The table below collects the electron affinity and minimum direct gap for 7 sheets that contain sulfur, computed with vdW-DF in SIESTA 5.4.2. For the structures, we used ones already relaxed with PBE+D3(BJ), a separate method from the one used here.

```
crystal,form,electron affinity (eV),minimum direct gap (eV)
MoSeS,single layer,4.20,1.61
WMoSe2S2,single layer,4.04,1.70
ZrHfS4,2 layers,5.30,1.08
W2Se3S,single layer,3.79,1.73
Mo2Se3S,2 layers,4.32,1.42
Pd3P2S8,3 layers,4.62,1.67
LaBiS2O,2 layers,4.49,0.70
```

There's a trend here: go to a larger minimum direct gap and the electron affinity tends to be smaller. Not every pair fits. With 1.67 eV, Pd3P2S8 has a larger minimum direct gap than Mo2Se3S (1.42 eV), and still its electron affinity of 4.62 eV is larger than that of Mo2Se3S, 4.32 eV. If we take just the 4 crystals that contain selenium, their electron affinity averages 4.09 eV, against 4.80 eV for the other crystals.